## Crystals that contain silicon: density, formation energy and mean nearest-neighbour distance

The table below lists the density, formation energy and mean nearest-neighbour distance of 8 crystals that contain silicon, calculated with PET-OMat-S in UPET 0.3.1.

```
crystal            density (g/cm³)  formation energy (eV/atom)  mean nearest-neighbour distance (Å)
Si3GeC2 (I-4m2)              3.723                        0.16                                2.007
Si7Ge (P3m1)                 2.691                        0.02                                2.375
Cu3Si (Fm-3m)                7.538                       −0.01                                2.501
ZnSiAs2 (R3m)                4.469                       −0.10                                2.386
Mn5Fe5Si2B4 (Cm)             6.860                       −0.41                                2.114
PdRuSiGe (P2_1)              8.985                       −0.42                                2.502
HfTiSi2 (P2_1/m)             7.274                       −0.78                                2.537
Sc2CoSiN4 (P-6m2)            4.187                       −0.79                                1.934
```

As a rule, a larger mean nearest-neighbour distance goes with a higher density in this table, with some exceptions. Compare Si7Ge and Sc2CoSiN4: the mean nearest-neighbour distance is larger for Si7Ge (2.375 Å, against 1.934 Å), but the density is lower (2.691 g/cm³, against 4.187 g/cm³). PdRuSiGe has the highest density in the table, 8.985 g/cm³, and Si7Ge the lowest, 2.691 g/cm³.

These results don't settle whether the crystals can be made. Some of them exist only on paper.